# Surface energy, ionisation energy and electron affinity of films that contain nitrogen

The table lists the surface energy, ionisation energy and electron affinity of 8 films that contain nitrogen, calculated with PBEsol in Quantum ESPRESSO 7.5.

| crystal | crystal structure | film | surface energy (J/m²) | ionisation energy (eV) | electron affinity (eV) |
|---|---|---|---|---|---|
| BN(11-20) | wurtzite | 3.8 Å | 2.836 | 6.25 | 4.1 |
| GaNO4(100) | I-4 | 4.5 Å | -0.637 | 7.80 | 4.6 |
| Y2ScInN4(110) | P4mm | 9.5 Å | 0.984 | 3.53 | 2.4 |
| ZrNF(001) | P2_1/c | 10.6 Å | 2.085 | 3.04 | 1.5 |
| La2BiN(100) | P4/nmm | 9.5 Å | 0.849 | 2.96 | 2.5 |
| Sn3N4(0001) | P6_3/m | 5.2 Å | 1.716 | 5.68 | 5.6 |
| InBAsN(11-20) | R3m | 3.5 Å | 0.720 | 5.17 | 3.5 |
| SiGeN2O(001) | P2_1 | 4.8 Å | 1.540 | 6.57 | 4.1 |

At 7.80 eV, GaNO4(100) showed the highest ionisation energy of the table. La2BiN(100) showed the lowest ionisation energy, at 2.96 eV. Crystals with a higher ionisation energy mostly had a larger electron affinity as well. SiGeN2O(001) and Sn3N4(0001) did not follow this tendency. SiGeN2O(001) had the higher ionisation energy of the two (6.57 eV against 5.68 eV), but its electron affinity of 4.1 eV was smaller than the 5.6 eV of Sn3N4(0001).